Computed volume per atom, density of states near the Fermi level and formation energy for crystals of space group P4mm that contain sulfur

Calculated volume per atom, density of states near the Fermi level and formation energy for 6 crystals of space group P4mm that contain sulfur follow. Method: PBE, program: VASP. Unlike the other columns, mean atomic mass is fixed by the formula.

```
crystal	volume per atom (Å³)	mean atomic mass (u)	DOS within 0.2 eV of the Fermi level (states/eV per atom)	formation energy (eV/atom)
LaCeTa2S2	24.065	117.51	1.2	-0.743
VSi2BiS2	17.766	63.37	0.5	-0.082
WMoS6	32.951	59.02	0.2	-0.087
VInSi2S2	16.811	47.68	0.5	-0.132
ScVSi2S2	15.439	36.03	0.5	-0.820
VAlSi2S2	14.897	33.04	0.6	-0.289
```

The table shows a tendency for volume per atom to follow mean atomic mass. Crystals with a higher mean atomic mass mostly have a larger volume per atom. An exception: LaCeTa2S2 has a higher mean atomic mass than WMoS6 (117.51 u, 59.02 u), while its volume per atom of 24.065 Å³ is smaller than the 32.951 Å³ of WMoS6. Volume per atom ranges from 14.897 Å³ for VAlSi2S2 to 32.951 Å³ for WMoS6.

PBE tends to overestimate volumes slightly. Densities are therefore slightly too low.